For 10 crystals of space group Cc, the effective electron mass and mean nearest-neighbour distance were calculated with r2SCAN using the unnamed code, and the table gives the results. The mean atomic mass column is derived from each formula rather than computed.

| crystal | mean atomic mass (u) | electron mass (mₑ) | mean nearest-neighbour distance (Å) |
|---|---|---|---|
| ScAlInN3 | 38.1 | 0.442 | 1.9714 |
| SiGe5N8 | 35.9 | 0.300 | 1.7949 |
| BaSrIn2O5 | 59.4 | 0.298 | 2.1911 |
| In3AsP2 | 80.2 | 0.050 | 2.5709 |
| NaH3SeO5 | 18.5 | 0.636 | 1.3793 |
| Ga2InAsP2 | 65.2 | 0.087 | 2.4132 |
| YScAlN3 | 33.8 | 0.832 | 1.9862 |
| ZnCd3HgSe5 | 99.8 | 0.073 | 2.5563 |
| AgHgAsTe3 | 127.7 | 0.347 | 2.6809 |
| ZrSiN2O | 32.7 | 2.291 | 1.7267 |

- Where the mean atomic mass is higher, the effective electron mass is usually smaller.
- The tendency fails for AgHgAsTe3 and Ga2InAsP2. Although AgHgAsTe3 has the higher mean atomic mass, 127.7 u against 65.2 u, its effective electron mass of 0.347 mₑ is larger than the 0.087 mₑ of Ga2InAsP2.
- Averaged over the 3 crystals that contain oxygen, the effective electron mass is 1.075 mₑ, against 0.304 mₑ for the rest.
- ZrSiN2O has the largest effective electron mass, 2.291 mₑ, while In3AsP2 has the smallest, 0.050 mₑ.